# Crystals of space group P1: extinction coefficient at 589 nm and lattice parameter b

For 7 crystals of space group P1, the extinction coefficient at 589 nm and lattice parameter b were calculated with r2SCAN using VASP 6.6.1, and the results are given below.

| crystal | extinction coefficient at 589 nm | b (Å) |
|---|---|---|
| Al3GaTe2Se2S2 | 0.00 | 7.21 |
| AlGa3Te2Se2S2 | 0.00 | 7.21 |
| Ga3InS6 | 0.00 | 6.61 |
| AlCuS2 | 0.06 | 6.48 |
| GaIn3S6 | 0.07 | 6.86 |
| Mg2AsP7 | 0.31 | 5.20 |
| CuAsN2 | 1.08 | 5.61 |

- A mean extinction coefficient at 589 nm of 0.02 is obtained for the 4 crystals that contain gallium, compared with 0.48 for the others.
- Crystals with a higher extinction coefficient at 589 nm tend to have a smaller lattice parameter b.
- Against this tendency, the lattice parameter b of GaIn3S6 (6.86 Å) is larger than that of Ga3InS6 (6.61 Å), even though the extinction coefficient at 589 nm of GaIn3S6 (0.07) is higher than that of Ga3InS6 (0.00).